### Screening crystals of two elements by band gap and net spin moment per atom

This screening covered 6 crystals of two elements. Their band gap and net spin moment per atom were computed with LDA in Quantum ESPRESSO 7.5 and are collected in the table. All calculations start from structures previously relaxed with rev-vdW-DF2. The mean atomic mass is not a calculated result. It follows directly from the chemical formula.

| crystal | structure | band gap (eV) | mean atomic mass (u) | net moment per atom (μB) |
|---|---|---|---|---|
| FeCl3 | P6_3/mcm | 0.00 | 40.5 | 0.2 |
| CrCl3 | C2/m | 1.27 | 39.6 | 0.8 |
| CrCl3 | R-3 | 1.35 | 39.6 | 0.8 |
| CrTe2 | P-3m1 | 0.00 | 102.4 | 0.8 |
| FeCl2 | CdI2 type | 0.00 | 42.2 | 1.3 |
| MnBr2 | rutile | 0.75 | 71.6 | 1.7 |

Mean band gap: 0.87 eV for the 3 crystals that contain chromium, 0.25 eV for all others. Where the mean atomic mass is higher, the band gap is usually smaller. MnBr2 goes against the trend when set beside FeCl3. Its mean atomic mass is higher, 71.6 u against 40.5 u, while its band gap is larger, 0.75 eV against 0.00 eV.